## Crystals that contain tantalum and their density, mean nearest-neighbour distance, Debye temperature and Poisson's ratio

The table below lists 16 crystals that contain tantalum with their density, mean nearest-neighbour distance, Debye temperature and Poisson's ratio. All values were calculated with MACE-MPA-0+D3(BJ) in MACE.

| crystal | density (g/cm³) | mean nearest-neighbour distance (Å) | elastic Debye temperature (K) | Poisson's ratio |
|---|---|---|---|---|
| MgTaVO6 (Amm2) | 4.0 | 1.81 | 284.1 | 0.3662 |
| ScTaN2O (Cmmm) | 5.6 | 1.95 | 303.5 | 0.4022 |
| Sc2TaNbO8 (P2) | 5.8 | 1.96 | 498.5 | 0.3229 |
| TaNb3N4O4 (Cm) | 5.8 | 1.96 | 427.8 | 0.3728 |
| TaNbAl2O8 (P2) | 6.2 | 1.90 | 582.1 | 0.3031 |
| La2TaNbO8 (P2) | 6.8 | 2.01 | 404.7 | 0.3172 |
| LiTaNbAgO6 (R3) | 6.9 | 1.99 | 432.6 | 0.3005 |
| Ba2ScTaO6 (P4/mmm) | 7.0 | 2.20 | 507.2 | 0.2358 |
| LaTaSn2O6 (C2/m) | 7.0 | 2.10 | 312.7 | 0.3160 |
| Ba2Ta2O7 (Fd-3m) | 7.5 | 2.14 | 430.4 | 0.2736 |
| ScTa2InO8 (P2) | 7.5 | 1.97 | 438.6 | 0.3247 |
| Ba2TaAlO6 (Fm-3m) | 7.5 | 2.15 | 518.8 | 0.2513 |
| TaNbAg2O6 (R-3) | 7.9 | 2.08 | 427.2 | 0.3304 |
| LuScTa2O8 (P2) | 8.1 | 1.97 | 402.4 | 0.3217 |
| TaNbP2 (Imm2) | 9.3 | 2.49 | 511.9 | 0.2804 |
| TaNbSb2 (Imm2) | 10.3 | 2.78 | 332.3 | 0.2932 |

Crystals with a larger mean nearest-neighbour distance tend to have a lower Poisson's ratio, though not in every case. Compare TaNbAg2O6 with TaNbAl2O8: TaNbAg2O6 has a larger mean nearest-neighbour distance (2.08 Å versus 1.90 Å), and still its Poisson's ratio of 0.3304 is higher than the 0.3031 of TaNbAl2O8. A further counterexample: TaNbSb2 has a larger mean nearest-neighbour distance than Ba2TaAlO6 (2.78 Å and 2.15 Å), yet the Poisson's ratio of TaNbSb2 is higher, at 0.2932 against 0.2513 for Ba2TaAlO6. The 3 crystals that contain barium have a mean Poisson's ratio of 0.2536. For the others the mean is 0.3270.